The following table gives the calculated band gap, electron affinity and ionisation energy for each of 9 single layers. All values were obtained with HSE06@PBE in GPAW. Before these calculations, the structures were relaxed with a different method, r2SCAN.

| crystal | band gap (eV) | electron affinity (eV) | ionisation energy (eV) |
|---|---|---|---|
| InCl3 | 5.320 | 3.849 | 9.169 |
| Al4GaInTe3Se3 | 2.512 | 3.416 | 5.928 |
| CdCl2 | 5.288 | 3.664 | 8.952 |
| YTe2I2 | 1.673 | 4.312 | 5.986 |
| SnAsSe | 2.429 | 3.820 | 6.249 |
| Zr2Se3S | 1.510 | 4.715 | 6.224 |
| Zr3PtSeS7 | 1.546 | 5.150 | 6.696 |
| HgCl2 | 3.818 | 4.827 | 8.645 |
| ZnCl2 | 6.096 | 2.768 | 8.865 |

The ionisation energy is highest for InCl3, which reaches 9.169 eV, and lowest for Al4GaInTe3Se3, which has 5.928 eV. In most cases, the crystals whose ionisation energy is higher are also those whose band gap is larger. One exception is Zr3PtSeS7. Its ionisation energy of 6.696 eV exceeds the 5.928 eV of Al4GaInTe3Se3, while its band gap, at 1.546 eV, is smaller than that of Al4GaInTe3Se3, at 2.512 eV. If we separate the 4 crystals that contain chlorine from the rest, we find a mean ionisation energy of 8.908 eV for them and of 6.217 eV for the others.